## Computed values: distance to the site's neighbours and change in volume per atom of point defects in crystals that contain carbon

Here we look at 7 point defects in crystals that contain carbon. For each one, the table gives the distance to the site's neighbours and change in volume per atom as calculated with GFN1-xTB using tblite 0.8.0.

```
crystal  crystal structure                                               defect  mean distance to neighbours (Å)  change in volume (%)
C                     R-3m                            N-doped, cell of 32 atoms                             1.40                  −0.5
V2CN                P4/mmm                                                25% B                             2.08                   0.5
VC               rock salt                           Zr-doped, cell of 32 atoms                             2.20                   1.5
NbSi3C4               P3m1                           Ga-doped, cell of 32 atoms                             2.09                  −0.3
Si3Ge2C               P3m1  8.33% Ga, +2.25% biaxial strain in the (0001) plane                             2.51                   0.9
Ti2CN                 R-3m                                               25% Zr                             2.22                   4.6
Ti6CN5                C2/m                            P-doped, cell of 24 atoms                             2.33                   5.6
```

Among these crystals, P-doped Ti6CN5 has the largest change in volume per atom (5.6 %). The smallest value, −0.5 %, is found for N-doped C. Next, compare change in volume per atom and distance to the site's neighbours. In this table, a larger change in volume per atom usually goes along with a larger distance to the site's neighbours. Looking closely, Ti2CN with 25% Zr and Si3Ge2C with 8.33% Ga do not fit the pattern. The change in volume per atom is 4.6 % for Ti2CN with 25% Zr and 0.9 % for Si3Ge2C with 8.33% Ga, while the distance to the site's neighbours is 2.22 Å for Ti2CN with 25% Zr and 2.51 Å for Si3Ge2C with 8.33% Ga, so the distance to the site's neighbours of Ti2CN with 25% Zr is smaller. Splitting the table into two groups helps. Those that contain nitrogen, 3 crystals in all, average 3.6 % in change in volume per atom, compared with 0.4 % for the rest.